Table of Fermi velocity, mean nearest-neighbour distance, density of states near the Fermi level and density for a set of crystals that contain rhodium

This table brings together the Fermi velocity, mean nearest-neighbour distance, density of states near the Fermi level and density of 8 crystals that contain rhodium. The numbers come from calculations with LDA in SIESTA 5.4.2.

```
crystal    structure  mean Fermi velocity (×10⁵ m/s)  mean nearest-neighbour distance (Å)  DOS within 0.2 eV of the Fermi level (states/eV per atom)  density (g/cm³)
TaRh          P4/mmm                            6.50                               2.7511                                                       0.72             15.7
PtRh3     Cu3Au type                            4.26                               2.6814                                                       1.50             15.3
CoCuRhIr        P3m1                            3.08                               2.5318                                                       1.08             14.0
TaCoRhRu        Pmmm                            3.92                               2.6372                                                       0.90             14.0
RhRu2      CdI2 type                            5.51                               2.6190                                                       0.99             12.8
AlAgPtRh        Pmmm                            3.55                               2.6847                                                       0.76             12.5
Co2RhRu         P3m1                            3.65                               2.4473                                                       1.07             11.3
Al2CoRh       P4/mmm                            4.00                               2.4975                                                       0.34              7.5
```

There is a general tendency for a larger mean nearest-neighbour distance to come with a higher density, with some exceptions. Compare CoCuRhIr with AlAgPtRh: the density is higher for CoCuRhIr (14.0 g/cm³ against 12.5 g/cm³), while the mean nearest-neighbour distance is smaller (2.5318 Å against 2.6847 Å). The mean nearest-neighbour distance spans from 2.4473 Å for Co2RhRu up to 2.7511 Å for TaRh.